For 7 crystals of space group P-4m2, the maximum zone-centre phonon frequency without LO shift, shear modulus, elastic constant C33 and transverse speed of sound were calculated with PBEsol in VASP and are given below.

<table>
<tr><th>crystal</th><th>max. phonon at Γ, no LO shift (cm⁻¹)</th><th>shear modulus (GPa)</th><th>C33 (GPa)</th><th>transverse speed of sound (km/s)</th></tr>
<tr><td>Al3CuP2S2</td><td>476.4</td><td>39</td><td>119.69</td><td>3.7</td></tr>
<tr><td>SiGe3</td><td>391.6</td><td>53</td><td>125.82</td><td>3.4</td></tr>
<tr><td>MgZnO2</td><td>536.8</td><td>42</td><td>148.80</td><td>3.2</td></tr>
<tr><td>Al4Sb3As</td><td>345.4</td><td>31</td><td>84.38</td><td>2.7</td></tr>
<tr><td>ZrHfSn2O8</td><td>706.0</td><td>42</td><td>222.11</td><td>2.6</td></tr>
<tr><td>Zn3HgSe4</td><td>229.4</td><td>24</td><td>83.39</td><td>2.0</td></tr>
<tr><td>Co2BrN</td><td>698.7</td><td>21</td><td>200.02</td><td>1.8</td></tr>
</table>

In the table, Zn3HgSe4 has the lowest maximum zone-centre phonon frequency without LO shift, 229.4 cm⁻¹, and ZrHfSn2O8 the highest, 706.0 cm⁻¹. The maximum zone-centre phonon frequency without LO shift follows the elastic constant C33 in most cases: a higher elastic constant C33, a higher maximum zone-centre phonon frequency without LO shift. The trend does not hold for SiGe3 compared with Al3CuP2S2. With an elastic constant C33 of 125.82 GPa against 119.69 GPa, SiGe3 still has the lower maximum zone-centre phonon frequency without LO shift, 391.6 cm⁻¹ against 476.4 cm⁻¹.